# Calculated surface energy and work function of films that contain tantalum

The following table gathers 15 films that contain tantalum, together with their surface energy and work function as calculated at the PBE level in SIESTA.

| crystal | crystal structure | film | surface energy (J/m²) | work function (eV) |
|---|---|---|---|---|
| HfTa2C3(001) | Immm | 14.4 Å | 3.71 | 3.912 |
| ZrTaCN(11-20) | P3m1 | 7.9 Å | 3.09 | 3.068 |
| TaNb2C3(001) | Immm | 9.5 Å | 3.02 | 3.624 |
| TaW(010) | Cmmm | 11.5 Å | 2.90 | 4.428 |
| TaNbCN(11-20) | P3m1 | 7.5 Å | 2.86 | 3.739 |
| TaNbP2(010) | Cm | 8.3 Å | 2.79 | 4.444 |
| TaVP2(010) | Imm2 | 9.9 Å | 2.75 | 4.553 |
| TaV(100) | Cmmm | 4.8 Å | 2.59 | 2.988 |
| HfTaN2(11-20) | P-6m2 | 9.1 Å | 2.48 | 3.603 |
| TiTaSi2(100) | Immm | 3.6 Å | 2.12 | 3.367 |
| ZrTaMo(010) | Cmmm | 20.8 Å | 1.94 | 3.675 |
| TaFeN2(11-20) | P-6m2 | 7.4 Å | 1.88 | 3.785 |
| TaC(001) | rock salt | 17.9 Å | 1.61 | 3.379 |
| TiTaNbC3(010) | Imm2 | 6.6 Å | 1.59 | 3.363 |
| TaVO4(010) | Cmmm | 6.7 Å | 0.45 | 4.609 |

A plot of the work function against the surface energy would show the points scattered without a clear trend. As for the surface energy, the two ends of the range are marked by HfTa2C3(001) with 3.71 J/m² and by TaVO4(010) with 0.45 J/m².